### Computed band gap, ionisation energy and electron affinity for a set of films that contain aluminium

The table below lists the band gap, ionisation energy and electron affinity of 12 films that contain aluminium, calculated with PBE in GPAW 26.7.0. The geometries used here were obtained from an earlier relaxation with PBEsol.

```
crystal         crystal structure    film  band gap (eV)  ionisation energy (eV)  electron affinity (eV)
Al3GaO6(11-20)                R-3   4.8 Å           2.92                   6.854                    3.93
AlGaO3(0001)                  R-3   8.8 Å           3.75                   6.586                    2.84
LiAlO2(11-20)                R-3m   5.6 Å           3.49                   5.880                    2.39
Al4GaP5(100)                  I-4   8.6 Å           0.69                   5.540                    4.85
AlGaSbP(11-20)               P3m1   4.1 Å           1.61                   5.258                    3.65
AlCuSe2(110)                I-42d   5.9 Å           0.72                   5.233                    4.52
Al2GaInS6(010)                 Cm   7.4 Å           0.70                   5.206                    4.50
Al3SbAsP(010)                  Cm   6.1 Å           0.17                   5.134                    4.96
GaAlAs2(010)                   Cm  10.1 Å           0.78                   5.016                    4.24
InAlN2(110)                 I-42d   5.0 Å           0.71                   4.988                    4.28
Al2SbP(11-20)                 R3m  10.3 Å           0.41                   4.808                    4.40
Al2BiAs(11-20)               P3m1   6.4 Å           0.26                   4.528                    4.26
```

The highest ionisation energy in the table belongs to Al3GaO6(11-20), at 6.854 eV, and the lowest to Al2BiAs(11-20), at 4.528 eV. As a rule, though not in every case, the ionisation energy is higher where the band gap is larger. GaAlAs2(010) and Al4GaP5(100) go against this tendency. GaAlAs2(010) has the larger band gap (0.78 eV against 0.69 eV), yet its ionisation energy is lower (5.016 eV against 5.540 eV). A second departure from the trend is found for InAlN2(110) and Al3SbAsP(010). Although the band gap of InAlN2(110) is larger (0.71 eV compared with 0.17 eV), its ionisation energy is lower, at 4.988 eV against 5.134 eV for Al3SbAsP(010). The mean ionisation energy is 6.440 eV among the 3 crystals that contain oxygen and 5.079 eV among the rest.